Computed lattice parameter b and bulk modulus for a set of crystals of space group Pm that contain sulfur

Values of lattice parameter b and bulk modulus are given for 7 crystals of space group Pm that contain sulfur. They were obtained from PBE+D3(BJ) calculations run in VASP.

```
crystal	b (Å)	bulk modulus (GPa)
WMoSe2S2	3.2159	61.3
ZrHfSeS3	3.6474	38.3
PtSnSeS3	3.6831	44.4
Al4Te2SeS	3.8664	28.1
Ga4Te2SeS	3.9021	29.1
Sb4Te2Se3S	4.0805	36.9
In4Te2SeS	4.1404	25.0
```

The bulk modulus ranges from 25.0 GPa for In4Te2SeS to 61.3 GPa for WMoSe2S2. The table shows a broad inverse relation between lattice parameter b and bulk modulus: a larger lattice parameter b usually accompanies a lower bulk modulus.

Counter to this, Sb4Te2Se3S combines a larger lattice parameter b than Al4Te2SeS (4.0805 Å against 3.8664 Å) with a higher bulk modulus (36.9 GPa against 28.1 GPa). Within the table, the 4 crystals that contain tellurium show a mean bulk modulus of 29.8 GPa, compared with 48.0 GPa for those that do not. Replacing one element by the next heavier member of its group does not move the bulk modulus consistently in one direction (Al4Te2SeS 28.1 GPa, Ga4Te2SeS 29.1 GPa, In4Te2SeS 25.0 GPa).